The table below lists the estimated Vickers hardness and density of 19 crystals that contain arsenic, calculated with PBEsol in GPAW 26.7.0.

```
crystal             estimated Vickers hardness (GPa)  density (g/cm³)
Al2AsP (Pmn2_1)                                 6.40              3.1
Al4SbAsP2 (Pmm2)                                5.88              3.3
Al4SbAs2P (I-4)                                 5.66              3.6
GaAl3As4 (Pmm2)                                 6.03              4.1
GaAl3As4 (P-43m)                                6.02              4.1
Al2In2As3P (Amm2)                               5.09              4.5
AlIn2As3 (I-4m2)                                4.61              5.1
AlGa3In2As6 (C222)                              5.33              5.2
AlIn3As4 (P-43m)                                4.47              5.2
Ga6SbAs5 (P31m)                                 5.83              5.3
GaB3As4 (Pmm2)                                 13.60              5.3
Ga4SbAs3 (Pmm2)                                 5.63              5.3
Ga3InAs4 (P-4m2)                                5.44              5.3
In3As2P (I-4m2)                                 4.28              5.4
Ga3In2As5 (C2)                                  5.01              5.4
GaInAs2 (I-42d)                                 4.99              5.5
GaIn3As4 (Pmm2)                                 4.36              5.5
In4SbAs3 (P-43m)                                3.66              5.7
In3As2N (I-4m2)                                 4.25              6.1
```

On the whole, the higher the estimated Vickers hardness, the lower the density. The rule does not hold for every pair. Although GaB3As4 has the higher estimated Vickers hardness (13.60 GPa, compared with 5.66 GPa for Al4SbAs2P), its density of 5.3 g/cm³ is higher than the 3.6 g/cm³ of Al4SbAs2P. Likewise, Ga6SbAs5 has a higher estimated Vickers hardness than Al2In2As3P (5.83 GPa and 5.09 GPa), and yet the density is higher for Ga6SbAs5, with 5.3 g/cm³ as opposed to 4.5 g/cm³ for Al2In2As3P.